For each of 17 crystals that contain boron, the following table gives the mean nearest-neighbour distance and elastic constant C13 as calculated with MACE-MPA-0 in MACE.

```
crystal,mean nearest-neighbour distance (Å),C13 (GPa)
ZrHfSiB (P4/mmm),2.56,17.34
LiAgB2C2 (P-3m1),1.91,21.85
BSbAsP (R3m),2.16,22.73
CaGeBP (P4/nmm),2.23,26.63
LaAl2BO6 (R32),1.72,36.07
GaBSbN (P3m1),1.85,43.08
GaB2As2P (P3m1),2.07,58.92
InB2PN2 (P3m1),1.66,63.93
LaScB4C4 (P4/m),1.76,72.80
LaY3B4O12 (R32),1.57,87.44
LaB5C (P4mm),1.83,88.65
AlInBN3 (P3m1),1.79,95.01
Sc4BN5 (R-3m),2.17,103.89
B4As2PN (R3m),1.88,104.26
LaNi3B2 (P6/mmm),2.30,139.60
ScB4N5 (R3m),1.60,149.31
ReMoB2 (I4_1md),2.06,322.77
```

With 322.77 GPa, ReMoB2 shows the highest elastic constant C13 in the table, while the lowest elastic constant C13, 17.34 GPa, belongs to ZrHfSiB. For these entries, knowing the elastic constant C13 does not allow the mean nearest-neighbour distance to be judged in any clear way.